## Calculated lattice parameter a and density of states near the Fermi level for crystals of the Cu3Au type

We report the lattice parameter a and density of states near the Fermi level of 8 crystals of the Cu3Au type. Each value was calculated with RPBE, as implemented in GPAW 26.7.0.

```json
[
  {"crystal": "AuPd3", "a (Å)": 4.039, "DOS within 0.2 eV of the Fermi level (states/eV per atom)": 1.3},
  {"crystal": "VPd3", "a (Å)": 3.931, "DOS within 0.2 eV of the Fermi level (states/eV per atom)": 1.3},
  {"crystal": "Fe3Pt", "a (Å)": 3.782, "DOS within 0.2 eV of the Fermi level (states/eV per atom)": 1.1},
  {"crystal": "HfRh3", "a (Å)": 3.978, "DOS within 0.2 eV of the Fermi level (states/eV per atom)": 0.9},
  {"crystal": "ScPd3", "a (Å)": 4.042, "DOS within 0.2 eV of the Fermi level (states/eV per atom)": 0.6},
  {"crystal": "LaBi3", "a (Å)": 5.072, "DOS within 0.2 eV of the Fermi level (states/eV per atom)": 0.6},
  {"crystal": "LaIn3", "a (Å)": 4.840, "DOS within 0.2 eV of the Fermi level (states/eV per atom)": 0.5},
  {"crystal": "LaPd3", "a (Å)": 4.278, "DOS within 0.2 eV of the Fermi level (states/eV per atom)": 0.3}
]
```

Where the density of states near the Fermi level is higher, the lattice parameter a is usually smaller. Compared with LaPd3, LaBi3 has a higher density of states near the Fermi level (0.6 states/eV per atom against 0.3 states/eV per atom) but a larger lattice parameter a (5.072 Å against 4.278 Å), contrary to the trend. Values of the lattice parameter a lie between 3.782 Å, for Fe3Pt, and 5.072 Å, for LaBi3.